This table covers 13 crystals that contain gallium and gives mean nearest-neighbour distance, Debye temperature and shear modulus for each. The values come from SevenNet-0 calculations run in SevenNet.

| crystal | structure | mean nearest-neighbour distance (Å) | elastic Debye temperature (K) | shear modulus (GPa) |
|---|---|---|---|---|
| AlGaCu2O4 | P-3m1 | 1.90 | 485 | 57 |
| YAl2Ga2InN6 | Cm | 1.97 | 490 | 61 |
| Zn2AlGa3O8 | R-3m | 1.97 | 537 | 69 |
| Ga6P5N | C222 | 2.26 | 332 | 30 |
| Mg3GaN | Pm-3m | 2.35 | 331 | 20 |
| MgAlGaSe4 | I-4 | 2.46 | 238 | 18 |
| Ga2CuAgSe4 | I-4 | 2.48 | 203 | 16 |
| Ga2CuAgTe2Se2 | C2 | 2.54 | 165 | 12 |
| MgGa2Te2Se2 | C2 | 2.54 | 171 | 12 |
| GaIn5As5P | Cm | 2.56 | 215 | 20 |
| AlGa2Sb3 | P3m1 | 2.69 | 198 | 17 |
| Y3Ga2Ir2Sb2 | C2/m | 2.70 | 190 | 22 |
| LaZnGa | P-6m2 | 2.85 | 149 | 10 |

The shear modulus of Zn2AlGa3O8 is the highest here, at 69 GPa. That of LaZnGa is the lowest, at 10 GPa. Crystals with a higher shear modulus tend to have a higher Debye temperature. Exceptions exist. Take Y3Ga2Ir2Sb2: its shear modulus, 22 GPa, is higher than that of MgAlGaSe4, 18 GPa. Yet its Debye temperature, 190 K, is lower than that of MgAlGaSe4, 238 K.